Calculations with PBEsol in Quantum ESPRESSO gave the density of states near the Fermi level, lattice parameter c and formation energy for 11 crystals of space group Pmc2_1 that contain silicon, which are tabulated below.

```json
[
  {"crystal": "PtIrSi2", "DOS within 0.2 eV of the Fermi level (states/eV per atom)": 0.15, "c (Å)": 5.433, "formation energy (eV/atom)": -0.79},
  {"crystal": "ZrHfSi2", "DOS within 0.2 eV of the Fermi level (states/eV per atom)": 0.24, "c (Å)": 6.888, "formation energy (eV/atom)": -0.96},
  {"crystal": "PdPtSiGe", "DOS within 0.2 eV of the Fermi level (states/eV per atom)": 0.26, "c (Å)": 5.641, "formation energy (eV/atom)": -0.57},
  {"crystal": "HfTiSi2", "DOS within 0.2 eV of the Fermi level (states/eV per atom)": 0.27, "c (Å)": 6.676, "formation energy (eV/atom)": -0.85},
  {"crystal": "WSiC2", "DOS within 0.2 eV of the Fermi level (states/eV per atom)": 0.31, "c (Å)": 4.422, "formation energy (eV/atom)": 0.32},
  {"crystal": "CoAgSi2", "DOS within 0.2 eV of the Fermi level (states/eV per atom)": 0.37, "c (Å)": 5.376, "formation energy (eV/atom)": -0.18},
  {"crystal": "ZrTaSi2", "DOS within 0.2 eV of the Fermi level (states/eV per atom)": 0.42, "c (Å)": 6.675, "formation energy (eV/atom)": -0.74},
  {"crystal": "TiPdSi2", "DOS within 0.2 eV of the Fermi level (states/eV per atom)": 0.43, "c (Å)": 6.532, "formation energy (eV/atom)": -0.56},
  {"crystal": "ZrNbSi2", "DOS within 0.2 eV of the Fermi level (states/eV per atom)": 0.46, "c (Å)": 6.711, "formation energy (eV/atom)": -0.82},
  {"crystal": "ZrVSi2", "DOS within 0.2 eV of the Fermi level (states/eV per atom)": 0.65, "c (Å)": 6.554, "formation energy (eV/atom)": -0.63},
  {"crystal": "TiWSi2", "DOS within 0.2 eV of the Fermi level (states/eV per atom)": 0.69, "c (Å)": 5.989, "formation energy (eV/atom)": -0.45}
]
```

The lattice parameter c ranged from 4.422 Å for WSiC2 to 6.888 Å for ZrHfSi2. The lattice parameter c tended to fall as the formation energy rose. Against this tendency, the formation energy of TiPdSi2 (-0.56 eV/atom) exceeded that of PtIrSi2 (-0.79 eV/atom), while the lattice parameter c of TiPdSi2, at 6.532 Å, was larger than that of PtIrSi2, at 5.433 Å. The lattice parameter c did not vary monotonically down the group in the series ZrVSi2 6.554 Å, ZrNbSi2 6.711 Å, ZrTaSi2 6.675 Å. A mean lattice parameter c of 6.707 Å was found for the 4 crystals that contain zirconium, and one of 5.724 Å for the rest.